Listed here are 7 crystals of space group P-3m1 together with their elastic constant C11, mean nearest-neighbour distance and elastic constant C33. The values come from r2SCAN calculations run in the unnamed plane-wave code.

| crystal | C11 (GPa) | mean nearest-neighbour distance (Å) | C33 (GPa) |
|---|---|---|---|
| HfTi2CN2 | 491 | 2.17 | 488.03 |
| AlInCu2O4 | 211 | 1.90 | 465.62 |
| TaMo2 | 386 | 2.75 | 330.29 |
| ScGa2InO6 | 308 | 1.98 | 294.35 |
| MgCdS2 | 128 | 2.67 | 170.53 |
| MgCdSe2 | 105 | 2.79 | 136.05 |
| MgCdTe2 | 77 | 3.00 | 94.82 |

The largest mean nearest-neighbour distance in the table belongs to MgCdTe2, at 3.00 Å, and the smallest to AlInCu2O4, at 1.90 Å. In most cases, a crystal whose mean nearest-neighbour distance is larger has a lower elastic constant C33. For HfTi2CN2 and AlInCu2O4, the relation is reversed. The mean nearest-neighbour distance of HfTi2CN2 is larger (2.17 Å against 1.90 Å), but its elastic constant C33 is higher (488.03 GPa against 465.62 GPa). For TaMo2 and MgCdSe2, the mean nearest-neighbour distance is almost the same (2.75 Å against 2.79 Å), whereas the elastic constant C33 differs clearly (330.29 GPa against 136.05 GPa).